Here are 10 point defects in crystals that contain nitrogen, with their distance to the site's neighbours and substitution energy as calculated with MACE-MPA-0 using MACE.

```
crystal     crystal structure                                                                defect  mean distance to neighbours (Å)  substitution energy (eV)
Nb3Ga3N8                   Pm                                            Zn-doped, cell of 28 atoms                           2.0774                     0.744
W2MoN3                  P-6m2                                             S-doped, cell of 24 atoms                           2.2925                     2.099
Zr2HfTi2N5                 Cm                                             O-doped, cell of 30 atoms                           2.3429                    -1.641
Sc3InN2              P6_3/mmc                                            As-doped, cell of 36 atoms                           2.5614                     2.870
AlBN2                    P3m1                                            Ge-doped, cell of 36 atoms                           1.8377                     3.431
AlN                  wurtzite  Ge-doped, −1.5% biaxial strain in the (0001) plane, cell of 36 atoms                           1.8897                     3.215
HfTi2CN2                P-3m1                                            Zr-doped, cell of 24 atoms                           2.2350                     0.338
Si5GeN8                   I-4                                             O-doped, cell of 28 atoms                           1.8714                    -1.968
Si3Ge3N8                  P-6                                            In-doped, cell of 28 atoms                           2.0620                     5.000
ZrTiN2                 P4/mmm                                             B-doped, cell of 32 atoms                           2.2562                     2.075
```

Looking at distance to the site's neighbours alone, As-doped Sc3InN2 leads with 2.5614 Å, and Ge-doped AlBN2 trails with 1.8377 Å. In this table, substitution energy and distance to the site's neighbours show no clear relation to each other. In these figures, the defects carry no charge, and atoms are exchanged with the pure elements.